# Mean nearest-neighbour distance and surface energy for a set of films with (010) faces

The table below lists mean nearest-neighbour distance and surface energy for 13 films with (010) faces. All values were calculated at the Stillinger-Weber level with LAMMPS 22 Jul 2025.

| crystal | crystal structure | film | mean nearest-neighbour distance (Å) | surface energy (J/m²) |
|---|---|---|---|---|
| ZnCd2Hg3Te3S3(010) | Cm | 6.5 Å | 2.532 | 0.59 |
| ZnHg2Te3(010) | Imm2 | 13.8 Å | 2.697 | 0.44 |
| Cd3Te2Se(010) | Imm2 | 20.6 Å | 2.689 | 0.61 |
| ZnCd2SeS2(010) | Imm2 | 12.1 Å | 2.438 | 0.93 |
| ZnCdSe2(010) | Pmc2_1 | 21.6 Å | 2.499 | 0.72 |
| Zn2Cd3S5(010) | Cm | 8.1 Å | 2.415 | 1.00 |
| Cd3SeS2(010) | Imm2 | 6.3 Å | 2.542 | 0.90 |
| Zn2CdSe3(010) | Imm2 | 6.2 Å | 2.485 | 0.91 |
| Cd2Hg3Te3Se2(010) | Cm | 9.2 Å | 2.682 | 0.53 |
| Cd2SeS(010) | Pmc2_1 | 14.6 Å | 2.552 | 0.70 |
| Cd5HgS6(010) | Cm | 6.3 Å | 2.527 | 0.92 |
| Zn3Te2S(010) | Cm | 12.6 Å | 2.474 | 0.83 |
| Zn3SeS2(010) | Imm2 | 5.8 Å | 2.374 | 1.14 |

The mean nearest-neighbour distance and the surface energy broadly move in opposite directions: a larger mean nearest-neighbour distance usually comes with a lower surface energy. Cd5HgS6(010) and Zn3Te2S(010) do not follow this tendency. Cd5HgS6(010) has the larger mean nearest-neighbour distance (2.527 Å against 2.474 Å), but its surface energy (0.92 J/m²) is higher than that of Zn3Te2S(010) (0.83 J/m²). ZnCd2Hg3Te3S3(010) (mean nearest-neighbour distance 2.532 Å) and Cd5HgS6(010) (mean nearest-neighbour distance 2.527 Å) are nearly matched in mean nearest-neighbour distance. Their surface energies, 0.59 J/m² and 0.92 J/m², are not.